Calculated distance to the site's neighbours and density of states near the Fermi level of point defects in crystals that contain carbon

For 10 point defects in crystals that contain carbon, the distance to the site's neighbours and density of states near the Fermi level were calculated with HSE06, using the unnamed plane-wave code. The results are given in the following table.

| crystal | crystal structure | defect | mean distance to neighbours (Å) | DOS within 0.4 eV of the Fermi level (states/eV per atom) |
|---|---|---|---|---|
| Mo2C | P-31m | Nb-doped, cell of 27 atoms | 2.14 | 0.477 |
| TaC | rock salt | Ca-doped, cell of 54 atoms | 2.31 | 0.233 |
| Ta2GaC | P6_3/mmc | Ge-doped, cell of 32 atoms | 2.38 | 0.327 |
| HfC | rock salt | 12.5% F | 2.42 | 0.191 |
| Nb2AlMo2C3 | P6_3/mmc | 16.7% P | 2.56 | 0.421 |
| Cr23C6 | Fm-3m | W-doped, cell of 29 atoms | 2.59 | 0.512 |
| Y3SnC | Pm-3m | S-doped, cell of 35 atoms | 2.59 | 0.424 |
| Ti3AlC | Pm-3m | Ga-doped, cell of 40 atoms | 2.92 | 0.446 |
| Nb2GaC | P6_3/mmc | Zn-doped, cell of 32 atoms | 2.98 | 0.321 |
| Zr5Ga2C3 | R-3m | Al-doped, cell of 30 atoms | 3.17 | 0.244 |

The density of states near the Fermi level was highest for W-doped Cr23C6, at 0.512 states/eV per atom, and lowest for HfC with 12.5% F, at 0.191 states/eV per atom. The distance to the site's neighbours did not follow the density of states near the Fermi level in any recognizable way among these crystals. For Ge-doped Ta2GaC and Zn-doped Nb2GaC, the density of states near the Fermi level nearly coincided (0.327 states/eV per atom against 0.321 states/eV per atom), but the distance to the site's neighbours did not (2.38 Å against 2.98 Å).